This brief collects calculated values of band gap, electron affinity and ionisation energy for 6 films with (110) faces. All calculations were done with PBE in Quantum ESPRESSO 7.5. The crystal structures had been relaxed with r2SCAN before these calculations.

```
crystal      crystal structure             film  band gap (eV)  electron affinity (eV)  ionisation energy (eV)
ScN(110)           zinc blende            6.8 Å            1.5                    2.10                   3.612
Si3Ge(110)                Cmcm  6.3 Å, H-capped            1.4                    3.43                   4.811
InAs(110)          zinc blende           10.8 Å            0.6                    4.18                   4.820
InN(110)           zinc blende           10.6 Å            0.4                    4.74                   5.143
Nb2O5(110)                C2/m           11.0 Å            2.4                    4.24                   6.642
HfSnO4(110)             I4_1md            9.6 Å            2.5                    5.35                   7.812
```

In most cases, a crystal whose ionisation energy is higher also has a larger electron affinity. One exception is Nb2O5(110). Its ionisation energy of 6.642 eV is higher than the 5.143 eV of InN(110), but its electron affinity, 4.24 eV, is smaller than that of InN(110), 4.74 eV. The highest ionisation energy in the table belongs to HfSnO4(110), at 7.812 eV, and the lowest to ScN(110), at 3.612 eV.